# Work function, surface energy and density of states near the Fermi level of films that contain germanium

Below are 6 films that contain germanium. For each one the table gives the work function, surface energy and density of states near the Fermi level, as calculated with r2SCAN in the unnamed code.

```
crystal          crystal structure    film  work function (eV)  surface energy (J/m²)  DOS within 0.2 eV of the Fermi level (states/eV per atom)
WSiGe(010)                    Pmmn  16.1 Å                4.54                    2.1                                                      0.393
CoNiSiGe(010)               Pmc2_1   5.8 Å                4.33                    2.3                                                      0.363
LaGeSn(100)                  I-4m2   8.7 Å                3.06                    0.7                                                      0.318
Ti2NiIrGe2(100)             Pmn2_1   5.8 Å                4.58                    2.2                                                      0.566
LaIrGe3(100)                  I4mm   8.9 Å                4.17                    1.1                                                      0.436
Ni3Ge(311)              Cu3Au type   6.4 Å                4.69                    2.2                                                      1.065
```

The table spans density of states near the Fermi level values from 0.318 states/eV per atom for LaGeSn(100) up to 1.065 states/eV per atom for Ni3Ge(311). A larger work function mostly comes with a higher density of states near the Fermi level in this table, though not in every case.

Exceptions exist. Take WSiGe(010): its work function, 4.54 eV, is larger than that of LaIrGe3(100), 4.17 eV. Yet its density of states near the Fermi level, 0.393 states/eV per atom, is lower than that of LaIrGe3(100), 0.436 states/eV per atom. Splitting the table, the 3 entries that contain nickel come out at a mean density of states near the Fermi level of 0.665 states/eV per atom, compared with 0.382 states/eV per atom for the remainder.